Let us work through a set of 13 films with (110) faces. Their work function and density of states near the Fermi level were calculated with VASP 6.6.1 at the PW91 level and are listed below. The atomic positions and cell shapes were taken from a relaxation with PBEsol.

| crystal | crystal structure | film | work function (eV) | DOS within 0.2 eV of the Fermi level (states/eV per atom) |
|---|---|---|---|---|
| BaGe2(110) | I4_1/amd | 10.0 Å | 3.22 | 0.4 |
| TiSiGe(110) | F222 | 8.4 Å | 4.04 | 0.6 |
| HfTiC2(110) | P4/mmm | 8.9 Å | 4.05 | 0.2 |
| Nb2GaRh(110) | Pmmm | 4.6 Å | 4.63 | 1.1 |
| Ga2Cu(110) | antifluorite | 10.2 Å | 4.46 | 0.3 |
| GaFe3(110) | Fm-3m | 8.0 Å | 4.72 | 0.9 |
| ScAg(110) | CsCl type | 12.0 Å | 3.61 | 1.0 |
| AlCoAgIr(110) | – | 8 Å, Ag at the surface | 4.83 | 1.0 |
| Li2InPd(110) | F-43m | 6.7 Å | 3.76 | 0.5 |
| WSiGe(110) | I4mm | 9.2 Å | 4.42 | 0.6 |
| ZrHfN2(110) | P4/mmm | 4.5 Å | 2.78 | 0.5 |
| MgTi(110) | CsCl type | 11.8 Å | 4.02 | 1.5 |
| CoSi2(110) | fluorite | 15.0 Å | 4.94 | 0.5 |

If we sort the crystals by work function, the density of states near the Fermi level values come out in no recognisable order. The work function ranges from 2.78 eV for ZrHfN2(110) up to 4.94 eV for CoSi2(110). Compare TiSiGe(110) and MgTi(110). Their work function is nearly the same (4.04 eV and 4.02 eV), but their density of states near the Fermi level differs clearly: 0.6 states/eV per atom against 1.5 states/eV per atom.